## Worked example: density of states near the Fermi level and work function of films with (110) faces

The values in the table are not measured but calculated: density of states near the Fermi level and work function for 10 films with (110) faces, obtained with PBE in SIESTA.

| crystal | crystal structure | film | DOS within 0.2 eV of the Fermi level (states/eV per atom) | work function (eV) |
|---|---|---|---|---|
| HfNbC2(110) | P4/mmm | 4.6 Å | 0.3 | 3.08 |
| Al2Pt(110) | antifluorite | 16.8 Å | 0.5 | 4.32 |
| AlNi(110) | CsCl type | 18.2 Å | 0.5 | 4.56 |
| In(110) | bcc | 16.2 Å | 0.6 | 3.67 |
| TiVSi2Ge2(110) | F222 | 4.2 Å | 0.6 | 4.40 |
| TiRu(110) | CsCl type | 6.5 Å | 0.7 | 4.23 |
| AlGaCo2(110) | – | 8 Å, Ga at the surface | 0.8 | 4.64 |
| YCu(110) | CsCl type | 14.7 Å | 0.8 | 2.57 |
| Nb(110) | – | 12 Å, Nb at the surface | 1.4 | 4.16 |
| TaNb3(110) | Fm-3m | 11.7 Å | 1.4 | 4.19 |

- The largest work function in the table is that of AlGaCo2(110), at 4.64 eV. At the other end stands YCu(110), with 2.57 eV.
- Knowing the density of states near the Fermi level of a crystal here tells us little about its work function.
- If we separate the 3 crystals that contain aluminium from the rest, the mean work function is 4.51 eV for the first group and 3.76 eV for the second.